# Summary of computed maximum zone-centre phonon frequency without LO shift, minimum optical phonon frequency, mean nearest-neighbour distance and density for crystals of two elements

Listed below are the maximum zone-centre phonon frequency without LO shift, minimum optical phonon frequency, mean nearest-neighbour distance and density of 16 crystals of two elements, each computed at the SevenNet-0 level with SevenNet.

```
crystal	structure	max. phonon at Γ, no LO shift (cm⁻¹)	min. optical phonon at Γ (cm⁻¹)	mean nearest-neighbour distance (Å)	density (g/cm³)
BN	wurtzite	1375.49	431.7	1.5699	3.45
WN	WC type	309.08	303.3	2.2063	15.80
WP	WC type	240.78	221.4	2.4681	12.13
Al2Ru	I4/mmm	343.22	152.9	2.5999	6.09
Mg2Sb	antifluorite	198.47	144.6	2.9799	3.47
Na3P	P6_3/mmc	230.37	84.5	2.9094	1.73
Fe3Ni2	C2/m	270.90	83.1	2.3982	8.34
V3Ru	Fm-3m	178.38	81.8	2.5935	7.85
In2Cd	antifluorite	102.48	72.1	3.0258	6.66
SiSn	R-3m	404.54	63.0	2.4844	4.41
Al4Co	R-3m	318.86	54.0	2.6116	3.70
ThPt3	Cu3Au type	127.25	53.7	2.9990	17.79
Cr5W2	C2/m	248.17	50.6	2.4912	11.40
Al5Ag2	R-3m	290.35	43.1	2.8055	4.92
Nb7Pt6	R-3m	249.76	32.5	2.6712	13.55
MgAu2	cubic Laves	223.53	-32.2	2.9141	11.74
```

Of the crystals in the table, BN had the highest maximum zone-centre phonon frequency without LO shift (1375.49 cm⁻¹) and In2Cd the lowest maximum zone-centre phonon frequency without LO shift (102.48 cm⁻¹). Crystals with a higher maximum zone-centre phonon frequency without LO shift generally had a smaller mean nearest-neighbour distance, although the trend was not strict. Compared with WP, Al4Co had a higher maximum zone-centre phonon frequency without LO shift (318.86 cm⁻¹ against 240.78 cm⁻¹) but a larger mean nearest-neighbour distance (2.6116 Å against 2.4681 Å), contrary to the trend. Negative values in the table denote imaginary phonon frequencies, which indicated that the structure was not stable in this form.